This table gives band gaps for 11 crystals of space group C222 that contain oxygen. None of these values are measured. They come from HSE06@PBE calculations carried out in GPAW 26.7.0. All structures used here were first relaxed with PBEsol. Keep in mind that the mean atomic mass is taken from the formula and is not an outcome of the calculations.

```
crystal  band gap (eV)  mean atomic mass (u)
ZrHf3O8            6.2                 62.89
ZrHf2O6            6.1                 60.47
Hf2CO6             6.1                 51.66
GeSn3O8            3.1                 46.40
Ge2SnO6            4.4                 40.00
Ge3SnO8            3.5                 38.72
Sn2CO6             3.5                 38.38
ZrGe2O6            6.0                 36.94
Ge2CO6             5.5                 28.14
ZrSi2O6            6.8                 27.04
Si2CO6             7.9                 18.24
```

The band gap is largest for Si2CO6 (7.9 eV) and smallest for GeSn3O8 (3.1 eV). In this table there is no clear relation between the mean atomic mass and the band gap. The series Si2CO6 7.9 eV, Ge2CO6 5.5 eV, Sn2CO6 3.5 eV replaces one element by the next one down its group each time. The band gap goes down at each step.